## Table of densities of states near the Fermi level for crystals that contain nitrogen

For 16 crystals that contain nitrogen, the table reports the densities of states near the Fermi level as calculated with LAK in VASP. The calculations use crystal structures relaxed beforehand with another method, PBEsol. The mean atomic mass does not come from the calculations. It follows from the formula.

| crystal | structure | DOS within 0.2 eV of the Fermi level (states/eV per atom) | mean atomic mass (u) |
|---|---|---|---|
| HfTi2CN2 | Imm2 | 0.343 | 52.4 |
| TiNbCN | R3m | 0.322 | 41.7 |
| Ga4InSbN4 | R3m | 0.093 | 57.1 |
| GaBSbN | R3m | 0.096 | 54.1 |
| Zr2MoCN2 | P3m1 | 0.384 | 53.1 |
| Hf2Mo3N5 | R-3m | 0.503 | 71.5 |
| TiWN2 | P3m1 | 0.574 | 64.9 |
| Ta2Nb2VN5 | C2/m | 0.436 | 66.9 |
| Ga2AsN | P3m1 | 0.108 | 57.1 |
| ZrHfCN | R3m | 0.226 | 73.9 |
| HfCrNO | R3m | 0.351 | 65.1 |
| TaN | wurtzite | 0.175 | 97.5 |
| In3AsN2 | P3m1 | 0.139 | 74.6 |
| CrN | rock salt | 0.393 | 33.0 |
| ZrTi2N3 | Immm | 0.394 | 38.2 |
| NbN | WC type | 0.070 | 53.5 |

- The mean atomic mass and the density of states near the Fermi level show no clear relation in this table.
- The mean density of states near the Fermi level is 0.099 states/eV per atom for the 3 crystals that contain gallium and 0.332 states/eV per atom for all other entries.
- The mean atomic mass hardly differs between GaBSbN and Zr2MoCN2, at 54.1 u and 53.1 u, while the density of states near the Fermi level differs clearly, at 0.096 states/eV per atom and 0.384 states/eV per atom.
- The density of states near the Fermi level ranges from 0.070 states/eV per atom for NbN to 0.574 states/eV per atom for TiWN2.